Survey of substitution energy and density of states near the Fermi level across point defects in crystals that contain oxygen

This section reports calculated substitution energy and density of states near the Fermi level for 8 point defects in crystals that contain oxygen. All values come from PBE calculations carried out in CP2K.

```
crystal    crystal structure                      defect  substitution energy (eV)  DOS within 0.4 eV of the Fermi level (states/eV per atom)
Li2PtOsO6                R-3   V-doped, cell of 40 atoms                     −3.85                                                       0.33
CoPtO2                  R-3m  Ga-doped, cell of 28 atoms                     −1.29                                                       0.25
IrWO4                   Cmmm  In-doped, cell of 24 atoms                      1.31                                                       0.37
Re2PbO6                 R-3m  Bi-doped, cell of 27 atoms                      2.28                                                       0.34
BaSrNb2O6              Fm-3m   N-doped, cell of 30 atoms                      2.37                                                       0.23
CoPdO2                  R-3m  Sb-doped, cell of 28 atoms                      2.40                                                       0.41
HfNbO4                 P-4m2  Si-doped, cell of 24 atoms                      2.86                                                       0.41
IrO2                P4_2/mnm  Br-doped, cell of 24 atoms                      4.53                                                       0.51
```

The substitution energy ranges from −3.85 eV for V-doped Li2PtOsO6 up to 4.53 eV for Br-doped IrO2. On balance, a higher density of states near the Fermi level goes with a higher substitution energy in this set. An exception is V-doped Li2PtOsO6 compared with N-doped BaSrNb2O6: although the density of states near the Fermi level of V-doped Li2PtOsO6 is higher (0.33 states/eV per atom against 0.23 states/eV per atom), its substitution energy is lower (−3.85 eV against 2.37 eV).

Each defect is neutral, and the energies given correspond to exchange of atoms with the pure elements.